## Crystals of three elements: computed minimum direct gap, Young's modulus and elastic constant C11

Listed here are the minimum direct gap, Young's modulus and elastic constant C11 of 6 crystals of three elements. All values were obtained from PBEsol calculations run in the unnamed plane-wave code.

| crystal | minimum direct gap (eV) | Young's modulus (GPa) | C11 (GPa) |
|---|---|---|---|
| Li2HfF6 (P-31m) | 7.7 | 93.37 | 99.33 |
| BaTiO3 (cubic perovskite) | 1.9 | 287.94 | 319.29 |
| Si4SnC5 (P3m1) | 2.2 | 361.27 | 424.05 |
| KTaO3 (cubic perovskite) | 2.7 | 319.03 | 453.71 |
| NaTaO3 (cubic perovskite) | 3.0 | 294.18 | 471.84 |
| LiTaO3 (cubic perovskite) | 3.1 | 277.61 | 478.62 |

A larger minimum direct gap mostly goes together with a lower Young's modulus in this table. An exception is found for KTaO3 and BaTiO3: KTaO3 has the larger minimum direct gap of the two (2.7 eV against 1.9 eV), yet its Young's modulus is higher (319.03 GPa against 287.94 GPa). A steady decrease in minimum direct gap is seen when one element is replaced by the next one down its group: LiTaO3 3.1 eV, NaTaO3 3.0 eV, KTaO3 2.7 eV. The largest minimum direct gap in the table is found for Li2HfF6 (7.7 eV), and the smallest minimum direct gap for BaTiO3 (1.9 eV).